### Films that contain phosphorus: minimum direct gap, ionisation energy and surface energy

We calculated the minimum direct gap, ionisation energy and surface energy of 14 films that contain phosphorus with LDA, using CP2K, and list them in the table.

```
crystal           crystal structure    film  minimum direct gap (eV)  ionisation energy (eV)  surface energy (J/m²)
BP(110)                 zinc blende  14.4 Å                      1.3                     5.7                    2.4
YPO4(110)                  I4_1/amd   7.3 Å                      4.6                     7.6                    1.2
GaAlP2(100)                   P-4m2   9.6 Å                      1.2                     5.6                    1.1
GaP(110)                zinc blende  11.7 Å                      1.6                     5.4                    1.0
AlIn2SbP2(010)                 Imm2  10.7 Å                      0.6                     4.8                    0.8
Ga2AsP(11-20)                  P3m1   3.9 Å                      1.8                     5.7                    0.7
AlGaSbP(11-20)                  R3m   8.2 Å                      1.2                     5.2                    0.7
AlIn2P3(010)                     Cc   3.5 Å                      2.2                     5.7                    0.6
Ga2In3As2P3(010)               Imm2   4.0 Å                      1.3                     5.2                    0.6
Al2PN(11-20)                   P3m1   7.0 Å                      1.6                     5.4                    0.6
In2AsP(11-20)                  P3m1   4.2 Å                      1.8                     5.6                    0.6
Ga2SbP(11-20)                  P3m1   8.1 Å                      1.3                     5.1                    0.5
BiPO4(001)                     Cmcm  10.8 Å                      3.6                     7.5                    0.5
B2PN(11-20)                     R3m   5.8 Å                      1.1                     5.5                    0.5
```

The ionisation energy and the minimum direct gap largely go together: a higher ionisation energy usually comes with a larger minimum direct gap. B2PN(11-20) and Ga2SbP(11-20) provide a counterexample. The ionisation energy of B2PN(11-20) is higher (5.5 eV against 5.1 eV), but the minimum direct gap of B2PN(11-20) is smaller (1.1 eV against 1.3 eV). GaAlP2(100) and GaP(110) likewise break the trend: GaAlP2(100) has the higher ionisation energy (5.6 eV against 5.4 eV), yet its minimum direct gap of 1.2 eV is smaller than the 1.6 eV found for GaP(110). The ionisation energy ranges from 4.8 eV for AlIn2SbP2(010) up to 7.6 eV for YPO4(110).